Using PET-OMat-S in UPET, we computed the Debye temperature, density and bulk modulus of 13 crystals that contain antimony. The table summarizes these results.

| crystal | elastic Debye temperature (K) | density (g/cm³) | bulk modulus (GPa) |
|---|---|---|---|
| Sc2FeSbO6 (Cm) | 340.4 | 3.6 | 54 |
| Ta3NbGe4Bi2Sb2 (I4mm) | 307.3 | 10.9 | 121 |
| TaNbSb2 (Cm) | 296.3 | 10.0 | 131 |
| ZnSiSbAs (C2) | 295.2 | 4.8 | 55 |
| Ga4SbAs3 (Pmm2) | 294.9 | 5.1 | 54 |
| GdCuSb (P6_3/mmc) | 269.9 | 8.4 | 70 |
| MgSiSbAs (I2_12_12_1) | 268.4 | 3.8 | 49 |
| Al4BiSb3 (Cm) | 249.3 | 4.6 | 45 |
| MnSb4 (C2/m) | 233.5 | 6.7 | 37 |
| SrYbMg4Sb4 (P2/m) | 219.3 | 4.9 | 42 |
| In4SbAs2P (Cmmm) | 199.8 | 6.5 | 56 |
| Ba2AlSb (Amm2) | 179.3 | 4.6 | 28 |
| CdSb2 (Pna2_1) | 163.6 | 5.3 | 30 |

In most cases, the crystals with a higher Debye temperature also have a higher bulk modulus. MgSiSbAs and In4SbAs2P form an exception. MgSiSbAs leads in Debye temperature, with 268.4 K against 199.8 K. Its bulk modulus is lower nonetheless, with 49 GPa against 56 GPa. Sc2FeSbO6 and GdCuSb form one more exception. The higher Debye temperature belongs to Sc2FeSbO6 (340.4 K, compared with 269.9 K for GdCuSb). The bulk modulus of Sc2FeSbO6, at 54 GPa, is lower than the 70 GPa found for GdCuSb. Consider TaNbSb2 and ZnSiSbAs. Their Debye temperatures are close (296.3 K and 295.2 K). Their bulk moduli are clearly different (131 GPa and 55 GPa).